Using VASP and the PBEsol method, we computed the gap between filled and empty levels and defect formation energy for 17 selenium vacancies, and the table gathers them in one place.

```
crystal      crystal structure                                                       defect  gap between filled and empty levels (eV)  defect formation energy (eV)
GaSe                         –            Se vacancy (site 2 of 3), sheet, cell of 35 atoms                                      1.28                         1.580
LiSbSe2                   R-3m                                 Se vacancy, cell of 27 atoms                                      0.67                         1.778
MgZn3CdSe5                Imm2                   Se vacancy (site 5 of 5), cell of 29 atoms                                      1.38                         3.310
MgZnSe2                    R3m         Se vacancy (next to 3 Mg and 1 Zn), cell of 27 atoms                                      1.65                         3.470
ZnHg4Se5                   R3m                   Se vacancy (site 2 of 5), cell of 29 atoms                                      0.00                         1.520
Pb4Se3S                 P4/mmm                   Se vacancy (site 1 of 2), cell of 31 atoms                                      0.00                         2.119
BiSb3Te3Se3                  –  Se vacancy (next to 1 Bi and 5 Sb), sheet, cell of 19 atoms                                      0.25                         1.850
Ge2SnTe2Se                P3m1                                 Se vacancy, cell of 23 atoms                                      0.00                         2.221
Mg4TeSe3                  P3m1                   Se vacancy (site 2 of 3), cell of 31 atoms                                      1.32                         3.935
Mg3Zn3SeS5                P3m1                                 Se vacancy, cell of 47 atoms                                      1.48                         3.521
Zn6Se5S                   P3m1                   Se vacancy (site 5 of 5), cell of 35 atoms                                      1.39                         3.447
GaInSe2                      –           Se vacancy (next to 3 Ga), sheet, cell of 35 atoms                                      0.53                         3.129
Ta2Se5                    Pbam                   Se vacancy (site 1 of 3), cell of 27 atoms                                      0.00                         2.797
Cd3Hg3TeSe5               P3m1                   Se vacancy (site 3 of 5), cell of 35 atoms                                      0.00                         2.235
Cd4HgTe3Se2               Imm2                   Se vacancy (site 2 of 2), cell of 29 atoms                                      0.76                         2.537
WTeSe                        –                          Se vacancy, sheet, cell of 35 atoms                                      1.17                         3.148
KFeSe2                    C2/c                                 Se vacancy, cell of 31 atoms                                      0.30                         2.102
```

Crystals with a higher defect formation energy tend to have a larger gap between filled and empty levels as well. Compare the Se vacancy in Ta2Se5 and the Se vacancy in GaSe: the defect formation energy is higher for the Se vacancy in Ta2Se5 (2.797 eV, against 1.580 eV), while the gap between filled and empty levels is smaller (0.00 eV, against 1.28 eV). The 4 crystals that contain magnesium have a mean gap between filled and empty levels of 1.46 eV, while the rest average 0.49 eV.

Each defect here is neutral, and its energy is defined with respect to the pure elements, with which atoms are exchanged.